# Calculated mean nearest-neighbour distance, elastic constant C11, bulk modulus and Young's modulus for crystals that contain silicon

This table gives the mean nearest-neighbour distance, elastic constant C11, bulk modulus and Young's modulus of 9 crystals that contain silicon. The values are results of calculations with PBE in Quantum ESPRESSO 7.5.

\begin{tabular}{lrrrrr}
\hline
crystal & structure & mean nearest-neighbour distance (Å) & C11 (GPa) & bulk modulus (GPa) & Young's modulus (GPa) \\
\hline
OsSi & P2\_13 & 2.384 & 249.3 & 210 & 213.20 \\
La2Si2O7 & Fd-3m & 1.977 & 297.9 & 191 & 235.61 \\
HfSiC2 & P3m1 & 1.992 & 289.5 & 166 & 133.08 \\
TiNiSi2 & P4/mmm & 2.601 & 195.0 & 159 & 118.17 \\
SiGeO4 & F-43m & 1.636 & 155.4 & 128 & 107.54 \\
SiPbO4 & F-43m & 1.689 & 88.1 & 82 & 18.14 \\
SiGe & P-6m2 & 2.410 & 157.9 & 74 & 132.28 \\
Ag2SiF6 & Fm-3m & 1.959 & 41.0 & 32 & 18.97 \\
Cs2SiF6 & Fm-3m & 2.064 & 23.9 & 15 & 16.05 \\
\hline
\end{tabular}

The bulk modulus reaches its maximum for OsSi and its minimum for Cs2SiF6. The two values are 210 GPa and 15 GPa. On the whole, the elastic constant C11 is higher where the bulk modulus is higher. This is a tendency, not a law. Not every pair follows this. OsSi has a bulk modulus of 210 GPa, and La2Si2O7 one of 191 GPa. The elastic constant C11 of OsSi is lower, however, at 249.3 GPa compared with 297.9 GPa.